### Table of mean nearest-neighbour distance and lattice parameter b for crystals of space group P2/m that contain selenium

Listed below are the mean nearest-neighbour distance and lattice parameter b of 17 crystals of space group P2/m that contain selenium. All values were calculated with PBE+D3(BJ) using GPAW.

| crystal | mean nearest-neighbour distance (Å) | b (Å) |
|---|---|---|
| VAlSe4 | 2.49 | 3.3956 |
| HfVSe4 | 2.55 | 3.5354 |
| TiPtSe2S2 | 2.46 | 3.5459 |
| Al4Se3S3 | 2.40 | 3.5596 |
| NbPt3Se2S6 | 2.43 | 3.5669 |
| YNbSe4 | 2.62 | 3.6938 |
| ZrSnSe2S2 | 2.62 | 3.6971 |
| Sn2SeS3 | 2.61 | 3.7079 |
| ZrPt3Se8 | 2.55 | 3.7504 |
| ZrPtSe4 | 2.58 | 3.7549 |
| Al4Te3Se3 | 2.57 | 3.7623 |
| ZrSnSe4 | 2.69 | 3.7644 |
| HfTeSe | 2.74 | 3.7895 |
| Sc4Te3Se3 | 2.70 | 3.9337 |
| Sb4Se3S3 | 2.73 | 3.9401 |
| Bi2SeS2 | 2.80 | 4.0501 |
| Bi4TeSe2S3 | 2.82 | 4.1159 |

Crystals with a larger mean nearest-neighbour distance tend to have a larger lattice parameter b as well. An exception is YNbSe4: its mean nearest-neighbour distance is larger than that of Al4Te3Se3 (2.62 Å against 2.57 Å), yet its lattice parameter b is smaller (3.6938 Å against 3.7623 Å). Bi4TeSe2S3 has the largest mean nearest-neighbour distance of the table, 2.82 Å, and Al4Se3S3 the smallest, 2.40 Å.